I ran MACE-MPA-0 calculations in MACE 0.3.16 on 17 crystals that contain zinc, and the table below collects their elastic constant C12, elastic constant C13 and formation energy.

| crystal | structure | C12 (GPa) | C13 (GPa) | formation energy (eV/atom) |
|---|---|---|---|---|
| MgZnCd2Sn4O12 | R3 | 124 | 77 | -1.767 |
| Zn5CuO6 | P31m | 112 | 95 | -1.375 |
| MgZn5O6 | P31m | 109 | 93 | -1.773 |
| MgZn5O6 | R3 | 109 | 92 | -1.773 |
| Zn3Tl2TeN2 | P6/mmm | 87 | 13 | 0.120 |
| MgZn4SnO6 | P3m1 | 83 | 62 | -1.665 |
| ZrZn2Al | P4/mmm | 83 | 78 | -0.405 |
| ScZnInC2 | P-4m2 | 82 | 62 | 0.464 |
| ZrZnSeO2 | P4/mmm | 55 | 31 | -1.749 |
| Zn3PbS4 | R3m | 53 | 26 | -0.657 |
| Mg2ZnAg3 | R-3m | 52 | 44 | -0.145 |
| Zn2SO | P4/mmm | 50 | 57 | -0.776 |
| Mn2ZnIn8Cu | P422 | 45 | 38 | 0.043 |
| ZrZn4Bi2As2 | P4/mmm | 42 | 39 | -0.052 |
| Li2ZnSeO | P4/mmm | 29 | 56 | -1.347 |
| ZnCd2Te3 | P3m1 | 27 | 23 | -0.478 |
| V6Zn2SeC | P4/mmm | 12 | 26 | 0.256 |

For elastic constant C13, the range runs from 13 GPa for Zn3Tl2TeN2 up to 95 GPa for Zn5CuO6. As a rule, the elastic constant C13 is higher where the elastic constant C12 is higher, with some exceptions. Zn3Tl2TeN2 and Li2ZnSeO do not fit the tendency. With 87 GPa against 29 GPa, Zn3Tl2TeN2 has the higher elastic constant C12, while its elastic constant C13 of 13 GPa is lower than the 56 GPa of Li2ZnSeO.